## Band gap, volume per atom, maximum zone-centre phonon frequency without LO shift and minimum optical phonon frequency of crystals of three elements

Here are 6 crystals of three elements with their band gap, volume per atom, maximum zone-centre phonon frequency without LO shift and minimum optical phonon frequency. The values come from PBE calculations run in GPAW.

| crystal | band gap (eV) | volume per atom (Å³) | max. phonon at Γ, no LO shift (cm⁻¹) | min. optical phonon at Γ (cm⁻¹) |
|---|---|---|---|---|
| YRuBi (half-Heusler) | 0.000 | 24.596 | 145.8 | 107.17 |
| ZnCdSe2 (R3m) | 0.619 | 26.497 | 199.2 | 42.75 |
| Fe2NiPt (Pmmm) | 0.000 | 12.782 | 251.8 | 115.71 |
| KNbSe2 (P6_3/mmc) | 0.683 | 23.151 | 297.6 | 37.65 |
| Li2ZnAl (Heusler) | 0.000 | 15.136 | 379.5 | 130.94 |
| Al3BAs4 (P-4m2) | 0.876 | 21.049 | 561.4 | 76.66 |

There is a rough inverse trend. A larger band gap usually comes with a lower minimum optical phonon frequency. Compare Al3BAs4 and ZnCdSe2: Al3BAs4 has a band gap of 0.876 eV and ZnCdSe2 one of 0.619 eV, so Al3BAs4 has the larger band gap. Its minimum optical phonon frequency is higher, though: 76.66 cm⁻¹ for Al3BAs4, 42.75 cm⁻¹ for ZnCdSe2.

As usual with PBE, the calculated band gaps tend to come out smaller than measured values. With PBE, volumes typically come out slightly too large, and densities slightly too small as a result.